**Comparing minimum direct gap and effective electron mass across crystals of two elements**

To get a feel for how such data can be read, we start from a table of 10 crystals of two elements. Their minimum direct gap and effective electron mass were calculated with LDA in VASP. The geometry of each crystal was taken from a previous relaxation, which used r2SCAN+D3(BJ) as its method. The mean atomic mass in the table is not a result of the calculations. It follows directly from the chemical formula.

```
crystal         minimum direct gap (eV)  electron mass (mₑ)  mean atomic mass (u)
Se2C (Pnma)                        2.17               1.233                  56.7
Te2C (Pnma)                        0.98               0.820                  89.1
HgI2 (Cmc2_1)                      1.98               0.714                 151.5
PCl5 (P4/nmm)                      1.03               0.549                  34.7
HgCl2 (Cmc2_1)                     2.69               0.504                  90.5
HgBr2 (Cmc2_1)                     2.09               0.360                 120.1
TeCl (C2/m)                        0.80               0.289                  81.5
TeBr (C2/m)                        0.84               0.277                 103.8
TeI (C2/m)                         0.82               0.272                 127.2
GaSe (P6_3mc)                      0.73               0.101                  74.3
```

There is a clear trend between the effective electron mass and the minimum direct gap. On the whole, the crystals with a larger effective electron mass also show a larger minimum direct gap. An exception can be found in Te2C and HgCl2. With 0.820 mₑ, Te2C has a larger effective electron mass than HgCl2 with 0.504 mₑ, yet its minimum direct gap (0.98 eV) is smaller than the minimum direct gap of HgCl2 (2.69 eV).

Another case worth looking at is PCl5, whose effective electron mass of 0.549 mₑ is larger than the 0.360 mₑ of HgBr2, while its minimum direct gap of 1.03 eV is nevertheless smaller than the 2.09 eV we find for HgBr2. Reading down the column, we find that the minimum direct gap is largest for HgCl2, at 2.69 eV, and smallest for GaSe, at 0.73 eV.